Crystals that contain silicon: calculated maximum zone-centre phonon frequency without LO shift, formation energy and minimum optical phonon frequency

Listed below are the maximum zone-centre phonon frequency without LO shift, formation energy and minimum optical phonon frequency of 10 crystals that contain silicon, as calculated using MACE-MPA-0 and the MACE code.

<table>
<tr><th>crystal</th><th>max. phonon at Γ, no LO shift (cm⁻¹)</th><th>formation energy (eV/atom)</th><th>min. optical phonon at Γ (cm⁻¹)</th></tr>
<tr><td>SiO2 (Pna2_1)</td><td>1158.6</td><td>-2.98</td><td>95.9</td></tr>
<tr><td>HfSiGe2O8 (C2/m)</td><td>812.1</td><td>-2.45</td><td>97.0</td></tr>
<tr><td>Si2GeSnO8 (P3)</td><td>1114.6</td><td>-2.28</td><td>-64.1</td></tr>
<tr><td>SiGe2SnO8 (P3)</td><td>1063.9</td><td>-1.98</td><td>-77.5</td></tr>
<tr><td>LaFeSi (P4/nmm)</td><td>341.6</td><td>-0.59</td><td>83.5</td></tr>
<tr><td>LiTbSi (half-Heusler)</td><td>397.8</td><td>-0.32</td><td>182.1</td></tr>
<tr><td>Si3Ge6Sn (Cm)</td><td>385.1</td><td>0.03</td><td>66.3</td></tr>
<tr><td>Si3Ge4Sn (P-43m)</td><td>299.6</td><td>0.07</td><td>79.5</td></tr>
<tr><td>SrSi2 (I4/mmm)</td><td>492.0</td><td>0.07</td><td>173.5</td></tr>
<tr><td>Si3GePb2 (F222)</td><td>337.6</td><td>0.41</td><td>-65.6</td></tr>
</table>

Crystals with a higher maximum zone-centre phonon frequency without LO shift tend to have a lower formation energy. One departure from the trend involves SrSi2 and LaFeSi: SrSi2 has the higher maximum zone-centre phonon frequency without LO shift of the two (492.0 cm⁻¹ versus 341.6 cm⁻¹) but the higher formation energy (0.07 eV/atom versus -0.59 eV/atom). As is customary, an imaginary phonon frequency is given in the table as a negative value, which signals that the structure is not stable in its present form.